### Calculated density of states near the Fermi level and maximum atomic spin moment: crystals of three elements

Calculations with MS2 in GPAW 26.7.0 gave density of states near the Fermi level and maximum atomic spin moment for 15 crystals of three elements. The table collects the results. The structures used here come from an earlier relaxation with PBE. The mean atomic mass is not a calculated result. It follows from the formula.

```
crystal                    DOS within 0.2 eV of the Fermi level (states/eV per atom)  mean atomic mass (u)  max. spin moment of an atom (μB)
Co2AgIr (P4/mmm)                                                                 0.7                 104.5                             2.088
TiInAs2 (P3m1)                                                                   0.4                  78.1                             0.738
MnNi2Ge (Heusler)                                                                0.6                  61.2                             3.531
MnAuP (P-62m)                                                                    0.6                  94.3                             3.994
Mn2AlB2 (Cmmm)                                                                   0.4                  31.7                             0.002
MnNiP (P-62m)                                                                    0.6                  48.2                             2.639
SrRuO3 (cubic perovskite)                                                        0.2                  47.3                             1.372
Ni2PBr (R3m)                                                                     1.0                  57.1                             1.093
LaMn2Si2 (I4/mmm)                                                                0.6                  61.0                             2.118
AlFe2B2 (Cmmm)                                                                   0.2                  32.1                             1.473
ScFeGe (P-62m)                                                                   0.6                  57.8                             2.322
MnCrB8 (P2/m)                                                                    0.1                  19.3                             0.590
Al2CoCu (P4/mmm)                                                                 0.3                  44.1                             0.763
MnWB8 (P2/m)                                                                     0.1                  32.5                             0.631
Ti2AlCo (P4/mmm)                                                                 0.9                  45.4                             1.079
```

The mean atomic mass and the maximum atomic spin moment tend to rise together in this table. Compare TiInAs2 with MnNiP. The mean atomic mass of TiInAs2 is higher: 78.1 u against 48.2 u. The maximum atomic spin moment of TiInAs2 is smaller: 0.738 μB against 2.639 μB. The mean maximum atomic spin moment is 0.674 μB for crystals that contain boron. There are 4 of them. The remaining crystals average 1.976 μB.